For 14 point defects in crystals that contain zirconium, the table gives density of states near the Fermi level and maximum shift of a host atom. The values come from r2SCAN calculations that I run in the unnamed code.

| crystal | crystal structure | defect | DOS within 0.4 eV of the Fermi level (states/eV per atom) | max. shift of a host atom (Å) |
|---|---|---|---|---|
| Zr2Hf3N5 | R-3m | O interstitial, cell of 41 atoms | 0.28 | 0.27 |
| Zr3WMo2N6 | R3 | W-on-Mo antisite (site 2 of 2), cell of 36 atoms | 0.25 | 0.03 |
| Zr7HfN8 | C2/m | Zr vacancy (site 4 of 4), cell of 31 atoms | 0.27 | 0.13 |
| ZrPdAs | P-62m | As-on-Pd antisite, cell of 27 atoms | 0.47 | 0.36 |
| Zr2CN | P4/mmm | N-on-C antisite, cell of 32 atoms | 0.25 | 0.03 |
| ZrHfTi2N4 | I-4m2 | N interstitial, cell of 33 atoms | 0.36 | 0.63 |
| ZrHf2CN2 | P3m1 | Hf-on-Zr antisite, cell of 24 atoms | 0.27 | 0.03 |
| ZrTiSi2 | Pmc2_1 | Zr-on-Ti antisite, cell of 32 atoms | 0.33 | 0.06 |
| ScZrHg6 | P-6m2 | Zr-on-Hg antisite (site 1 of 2), cell of 24 atoms | 0.60 | 0.19 |
| ZrTiSi4 | F222 | Ti-on-Zr antisite, cell of 36 atoms | 0.34 | 0.08 |
| ZrHfTi2Si8 | Cm | Ti-on-Si antisite (site 2 of 6), cell of 24 atoms | 0.28 | 0.21 |
| ZrSi2 | Fddd | N interstitial, cell of 37 atoms | 0.30 | 0.27 |
| ZrTaC2 | R-3m | Zr-on-Ta antisite, cell of 28 atoms | 0.25 | 0.05 |
| ZrTiN2 | R-3m | Ti vacancy, cell of 31 atoms | 0.33 | 0.12 |

On the whole, the density of states near the Fermi level rises with the maximum shift of a host atom: where the maximum shift of a host atom is larger, the density of states near the Fermi level tends to be higher too. Against this tendency, the O interstitial in Zr2Hf3N5 has a larger maximum shift of a host atom than the Ti-on-Zr antisite in ZrTiSi4 (0.27 Å against 0.08 Å) and yet a lower density of states near the Fermi level (0.28 states/eV per atom against 0.34 states/eV per atom). One more counterexample involves the Zr-on-Ti antisite in ZrTiSi2 and the Zr vacancy in Zr7HfN8. For the Zr-on-Ti antisite in ZrTiSi2 the maximum shift of a host atom is 0.06 Å, and for the Zr vacancy in Zr7HfN8 it is 0.13 Å, so the Zr vacancy in Zr7HfN8 has the larger maximum shift of a host atom, but the density of states near the Fermi level of the Zr vacancy in Zr7HfN8 (0.27 states/eV per atom) is lower than that of the Zr-on-Ti antisite in ZrTiSi2 (0.33 states/eV per atom). The mean maximum shift of a host atom is 0.04 Å among the crystals that contain carbon (there are 3) and 0.21 Å among the others.